For 7 films with (100) faces, the table reports the band gap, ionisation energy and electron affinity. All entries come from PBE calculations that we run in Quantum ESPRESSO. Before computing these values, we optimize the structures with LDA.

| crystal | crystal structure | film | band gap (eV) | ionisation energy (eV) | electron affinity (eV) |
|---|---|---|---|---|---|
| HfO2(100) | P4_2/nmc | 8.8 Å | 3.233 | 5.0 | 1.747 |
| B3PN2(100) | Imm2 | 8.3 Å | 1.633 | 5.9 | 4.298 |
| HfGeO4(100) | Cmmm | 12.9 Å | 1.426 | 7.9 | 6.449 |
| ZnGeN2(100) | Pna2_1 | 13.5 Å | 1.115 | 5.4 | 4.256 |
| Sc2GeTe2Se2(100) | Imm2 | 5.6 Å | 0.484 | 4.5 | 4.051 |
| ZrO2(100) | P4_2/nmc | 7.1 Å | 3.433 | 5.7 | 2.236 |
| TiSnO4(100) | I-4m2 | 7.6 Å | 2.909 | 7.0 | 4.128 |

Of all entries, HfGeO4(100) shows the largest electron affinity, at 6.449 eV, while HfO2(100) shows the smallest electron affinity, at 1.747 eV. A higher ionisation energy mostly goes with a larger electron affinity in this set. The trend does not hold for HfO2(100) and Sc2GeTe2Se2(100). Although the ionisation energy of HfO2(100) is higher (5.0 eV against 4.5 eV), its electron affinity is smaller (1.747 eV against 4.051 eV). For the 3 entries that contain germanium, the average electron affinity comes to 4.919 eV, while the remaining entries average 3.102 eV.